For each of 15 crystals of space group P4/mmm, the table lists the density, mean nearest-neighbour distance and density of states near the Fermi level. These are computed values, obtained with LDA as implemented in GPAW.

| crystal | density (g/cm³) | mean nearest-neighbour distance (Å) | DOS within 0.2 eV of the Fermi level (states/eV per atom) |
|---|---|---|---|
| SrNbSO2 | 5.250 | 2.248 | 0.3 |
| WMo2 | 13.759 | 2.697 | 0.5 |
| NiW | 15.966 | 2.609 | 0.9 |
| HfNbPb2O6 | 9.846 | 2.172 | 0.4 |
| La2AlFeO6 | 7.154 | 2.028 | 0.3 |
| PtRh | 17.670 | 2.705 | 1.7 |
| ZrHfB2 | 8.806 | 2.394 | 0.6 |
| ZnNiCu2 | 9.483 | 2.471 | 0.3 |
| AlCuPd2 | 9.652 | 2.596 | 0.2 |
| NbSnPb2O6 | 9.217 | 2.158 | 0.4 |
| Al2RhIr | 11.133 | 2.562 | 0.3 |
| Mg2SnPI3 | 4.851 | 2.884 | 0.1 |
| TiZn6W | 9.635 | 2.660 | 0.3 |
| TaAu | 18.782 | 2.852 | 0.7 |
| Sr2TiNbO6 | 5.679 | 2.104 | 0.2 |

The highest density in the table belongs to TaAu, at 18.782 g/cm³. The lowest belongs to Mg2SnPI3, at 4.851 g/cm³. As a rule, the density is higher where the density of states near the Fermi level is higher, though the rule is not strict. The tendency does not hold for ZrHfB2 and Al2RhIr. With 0.6 states/eV per atom against 0.3 states/eV per atom, ZrHfB2 has the higher density of states near the Fermi level, but with 8.806 g/cm³ against 11.133 g/cm³, its density is lower. The 5 crystals that contain oxygen have a mean density of 7.429 g/cm³. For the others, the mean is 11.974 g/cm³.